The table lists Poisson's ratio, density and Young's modulus for 19 crystals that contain gallium, all calculated with PET-MAD-S 1.6 in UPET 0.3.1.

```
crystal	Poisson's ratio	density (g/cm³)	Young's modulus (GPa)
AlGaW2B2 (Amm2)	0.2471	11.741	387.67
AlGaBN3 (P3m1)	0.3080	4.481	265.40
Al2GaIn2N5 (R3m)	0.2911	5.569	216.03
Sc3GaC (Pm-3m)	0.1724	4.064	213.41
Al5Ga3P4N4 (P1)	0.2510	3.622	184.38
TiGa6W (C2/m)	0.2614	9.033	174.77
Ga2PN (Pmc2_1)	0.2561	4.977	174.01
Y4AlGa3N8 (P-4)	0.3248	5.221	149.93
AlGa2SbN2 (Cm)	0.2691	5.723	149.04
Y5GaN6 (P3m1)	0.3206	5.076	136.53
GaAlP2 (P3m1)	0.2478	3.224	122.23
Ga2AsP (R3m)	0.2363	4.740	110.23
Ga2BSb3 (P3m1)	0.2401	5.688	94.38
AlGa7Sb4As4 (Pm)	0.2459	5.233	86.98
Al3GaSb2As2 (P3m1)	0.2663	4.329	82.70
Ga3InSb2As2 (P3m1)	0.2662	5.458	73.60
Ga2InSb3As2P4 (P1)	0.2710	4.993	62.63
AlGaIn4Sb6 (Cm)	0.2783	5.399	59.27
Al2GaIn5Sb8 (Imm2)	0.2886	5.295	56.79
```

Across these crystals, density and Poisson's ratio do not follow each other in any evident way. The 7 crystals that contain nitrogen have a mean Poisson's ratio of 0.2887, against 0.2518 for the rest.